Band gap and energy above the bulk of sheets that contain selenium

Shown below are 18 sheets that contain selenium with their band gap and energy above the bulk. All values were calculated with rev-vdW-DF2 using Quantum ESPRESSO.

| crystal | form | band gap (eV) | energy above the bulk (J/m²) |
|---|---|---|---|
| PtSnSe2S2 | 3 layers | 0.875 | 0.312 |
| ScSbSe3 | single layer | 1.185 | 0.368 |
| WSeS | 2 layers | 1.377 | 0.365 |
| TiSnTe2Se2 | single layer | 0.000 | 0.301 |
| PtTeSe | 4 layers | 0.000 | 0.583 |
| GaSe | 4 layers | 0.984 | 0.277 |
| PtSe2 | single layer | 1.282 | 0.393 |
| Ge5Sn3Se4S4 | 2 layers | 0.400 | 0.533 |
| GaInTeSe | single layer | 1.192 | 0.324 |
| Sb4Se3S3 | single layer | 0.989 | 0.497 |
| Sb4Te5Se | single layer | 0.621 | 0.352 |
| Sb2TeSe2 | single layer | 0.742 | 0.363 |
| GeSnTeSe | 4 layers | 0.624 | 0.514 |
| Ti2Tl2AsPSe10 | 2 layers | 0.837 | 0.290 |
| HfTiTe2Se2 | 2 layers | 0.000 | 0.358 |
| GeBi2Se4 | 2 layers | 0.000 | 0.389 |
| HfPtSe2S2 | 2 layers | 0.214 | 0.365 |
| HfNbTe2Se2 | 2 layers | 0.000 | 0.372 |

- The highest energy above the bulk in the table belongs to PtTeSe (0.583 J/m²), the lowest to GaSe (0.277 J/m²).
- No consistent pattern links the band gap to the energy above the bulk in these data.
- With 0.984 eV and 0.989 eV, GaSe and Sb4Se3S3 are nearly matched in band gap. In energy above the bulk, however, they differ clearly: 0.277 J/m² for GaSe and 0.497 J/m² for Sb4Se3S3.
- A mean energy above the bulk of 0.479 J/m² is found for the 3 crystals that contain germanium, against 0.368 J/m² for all other entries.